Below are calculated bulk modulus, transverse speed of sound, density and longitudinal speed of sound for 11 crystals that contain phosphorus. The values come from PET-MAD-S 1.6+D3(BJ) calculations run in UPET.

| crystal | structure | bulk modulus (GPa) | transverse speed of sound (km/s) | density (g/cm³) | longitudinal speed of sound (km/s) |
|---|---|---|---|---|---|
| Al5InP6 | C222 | 79.2 | 3.91 | 2.87 | 6.924 |
| Ga3CuAsPTe2 | I2_12_12_1 | 62.0 | 2.50 | 5.50 | 4.423 |
| Al3Ga3Sb3As2P | P31m | 63.6 | 2.74 | 4.63 | 4.874 |
| Ga8P5N3 | I-4m2 | 110.6 | 3.62 | 4.77 | 6.380 |
| Al4SbAsP2 | Pmm2 | 69.2 | 3.42 | 3.33 | 6.030 |
| Ga2In2Sb3P | C2 | 52.1 | 2.25 | 5.52 | 4.024 |
| Al3Ga3Sb3AsP2 | P31m | 65.3 | 2.82 | 4.46 | 5.019 |
| ZnAlPS | R3m | 78.9 | 3.58 | 3.27 | 6.420 |
| Ga6As5P | P3m1 | 68.6 | 2.87 | 5.18 | 4.922 |
| Al2In2SbAsP2 | Pmm2 | 64.3 | 2.66 | 4.45 | 4.891 |
| In7Sb4P3 | R3m | 51.7 | 2.05 | 5.41 | 3.895 |

Of all entries, the density is highest for Ga2In2Sb3P, at 5.52 g/cm³, and lowest for Al5InP6, at 2.87 g/cm³. Crystals with a higher longitudinal speed of sound tend to have a lower density. The trend does not hold for Ga8P5N3 compared with Al2In2SbAsP2. With a longitudinal speed of sound of 6.380 km/s against 4.891 km/s, Ga8P5N3 still has the higher density, 4.77 g/cm³ against 4.45 g/cm³. A further exception: Ga6As5P has the higher longitudinal speed of sound (4.922 km/s against 4.874 km/s for Al3Ga3Sb3As2P), yet its density is higher (5.18 g/cm³ against 4.63 g/cm³). Ga8P5N3 and ZnAlPS have nearly the same longitudinal speed of sound (6.380 km/s and 6.420 km/s) but clearly different densities (4.77 g/cm³ and 3.27 g/cm³). Splitting the table into the 6 crystals that contain aluminium and the rest gives mean densities of 3.83 g/cm³ and 5.28 g/cm³.